For 10 crystals of two elements, the table gives the Fermi velocity and density of states near the Fermi level as obtained from LDA (VWN) calculations carried out with FLEUR. These calculations start from structures relaxed with PBE, not with the method used for the properties themselves. No calculation enters the mean atomic mass. It follows from the formula of each crystal.

| crystal | structure | mean atomic mass (u) | mean Fermi velocity (×10⁵ m/s) | DOS within 0.2 eV of the Fermi level (states/eV per atom) |
|---|---|---|---|---|
| Ti3Mo | Fm-3m | 59.9 | 2.863 | 2.20 |
| NiPt | CsCl type | 126.9 | 3.074 | 1.76 |
| NbV | Cmmm | 71.9 | 4.033 | 1.59 |
| NbMo2 | Fmmm | 94.9 | 7.584 | 0.56 |
| SiPb | I-4m2 | 117.6 | 11.422 | 0.50 |
| PdSb | NiAs type | 114.1 | 7.593 | 0.48 |
| Cu2Pt | I4/mmm | 107.4 | 7.628 | 0.39 |
| LiCd | Fd-3m | 59.7 | 9.994 | 0.34 |
| GaBi | P4/nmm | 139.4 | 6.367 | 0.33 |
| HfN | rock salt | 96.2 | 10.700 | 0.31 |

The density of states near the Fermi level ranges from 0.31 states/eV per atom for HfN to 2.20 states/eV per atom for Ti3Mo. There is a general tendency in the table for the density of states near the Fermi level to be lower when the Fermi velocity is higher. SiPb and GaBi show that the rule can fail. The Fermi velocity is higher for SiPb (11.422 ×10⁵ m/s) than for GaBi (6.367 ×10⁵ m/s), whereas the density of states near the Fermi level is higher for SiPb (0.50 states/eV per atom) than for GaBi (0.33 states/eV per atom).